The table below lists the elastic constant C11, elastic constant C12, Young's modulus and elastic constant C13 of 16 crystals of four elements, calculated with SevenNet-l3i5 in SevenNet.

| crystal | C11 (GPa) | C12 (GPa) | Young's modulus (GPa) | C13 (GPa) |
|---|---|---|---|---|
| LiAuB2C2 (P-3m1) | 481.17 | 198 | 128.53 | -9 |
| Ca2TiNbO6 (P4/mmm) | 265.78 | 159 | 191.77 | 96 |
| Ga2InBiO6 (R3) | 247.90 | 131 | 141.01 | 97 |
| YScAl2O6 (P-3m1) | 261.79 | 125 | 220.44 | 143 |
| Zr3CuPd3Si2 (P-62m) | 192.81 | 113 | 118.13 | 134 |
| CoNiSbAs (P3m1) | 160.50 | 108 | 90.06 | 103 |
| ZnCr4GeC2 (P-6m2) | 222.67 | 107 | 135.61 | 110 |
| LiNb4O5F (P4/mmm) | 400.65 | 100 | 131.53 | 70 |
| Mg3Zn2CdO6 (P3m1) | 166.40 | 91 | 97.73 | 86 |
| Ba2GaSbO6 (P4/mmm) | 252.39 | 78 | 204.86 | 73 |
| Zr3Hf3AlGe (R-3) | 153.76 | 78 | 101.76 | 90 |
| RbLaHf2O6 (P4/mmm) | 301.44 | 77 | 228.13 | 96 |
| LiZrSiAs (P4/nmm) | 165.62 | 72 | 123.21 | 53 |
| CdPbSeS (P4/mmm) | 87.69 | 52 | 68.83 | 26 |
| MgZrInC (P-6m2) | 138.90 | 47 | 72.45 | 29 |
| LaTa2CuO7 (I-4m2) | 291.84 | 43 | 140.17 | 78 |

LiAuB2C2 has the highest elastic constant C11 in the table, at 481.17 GPa, whereas the lowest elastic constant C11 belongs to CdPbSeS, at 87.69 GPa. As the elastic constant C11 becomes higher, the Young's modulus mostly becomes higher too, with some exceptions. Compare LiAuB2C2 with Ba2GaSbO6: LiAuB2C2 has the higher elastic constant C11 (481.17 GPa against 252.39 GPa) but the lower Young's modulus (128.53 GPa against 204.86 GPa). LiNb4O5F likewise does not follow the trend when set against YScAl2O6. Its elastic constant C11 is higher (400.65 GPa versus 261.79 GPa), whereas its Young's modulus is lower (131.53 GPa versus 220.44 GPa).